We used the unnamed code with PBEsol to calculate the elastic constant C44, longitudinal speed of sound and bulk modulus of 12 crystals of three elements, and the table summarizes what came out.

```
crystal,C44 (GPa),longitudinal speed of sound (km/s),bulk modulus (GPa)
CsSnCl3 (cubic perovskite),5,3.4,26.01
Hg5Se4S (R3m),12,3.0,52.86
InAgSe2 (P-4m2),20,3.6,54.41
AuPd2Sn (P3m1),27,3.4,127.27
GeSb2O6 (R3),34,4.5,69.88
CaRh2O6 (P-31m),43,5.6,100.82
MgPb2S3 (P-3m1),46,4.1,64.98
LiAl2Rh (Heusler),104,6.5,128.56
ZrHf3N4 (I4/mmm),122,6.4,281.49
Mn4Co3Ni (P4/mmm),133,6.4,204.89
ZrTiN2 (P4/mmm),137,8.8,276.96
Si7GeC8 (P3m1),153,11.3,217.52
```

The bulk modulus is highest for ZrHf3N4 (281.49 GPa) and lowest for CsSnCl3 (26.01 GPa). On the whole, crystals with a higher elastic constant C44 also tend to have a higher bulk modulus, although the trend is not without exceptions. A counterexample is MgPb2S3, whose elastic constant C44 (46 GPa) is higher than that of AuPd2Sn (27 GPa) but whose bulk modulus (64.98 GPa) is lower than the value for AuPd2Sn (127.27 GPa).